Calculated work function and maximum atomic spin moment of films that contain chromium

This table contains calculated work function and maximum atomic spin moment for 9 films that contain chromium. Method: PBEsol. Program: SIESTA. The calculations used structures previously relaxed with PBE.

| crystal | crystal structure | film | work function (eV) | max. spin moment of an atom (μB) |
|---|---|---|---|---|
| VCrBC(110) | – | 8 Å, Cr at the surface | 4.853 | 0.03 |
| CrSb(11-20) | NiAs type | 6.0 Å | 4.386 | 3.58 |
| CrTe(11-20) | NiAs type | 4.1 Å | 4.337 | 4.16 |
| CrAgSe2(11-20) | R3m | 3.8 Å | 5.007 | 3.30 |
| CrMoSiGe(001) | P2_1 | 14.5 Å | 4.133 | 2.07 |
| ZrTiCrN3(010) | Imm2 | 8.8 Å | 2.965 | 2.90 |
| CrNiTe2(010) | Imm2 | 5.7 Å | 4.571 | 4.17 |
| Cr3Fe2B5(001) | – | 7 Å, Fe at the surface | 4.721 | 1.98 |
| Cr3Se4(001) | C2/m | 11.4 Å | 4.820 | 3.62 |

Of all entries, CrAgSe2(11-20) has the largest work function, 5.007 eV, and ZrTiCrN3(010) the smallest work function, 2.965 eV. No clear relation between maximum atomic spin moment and work function is seen in this table.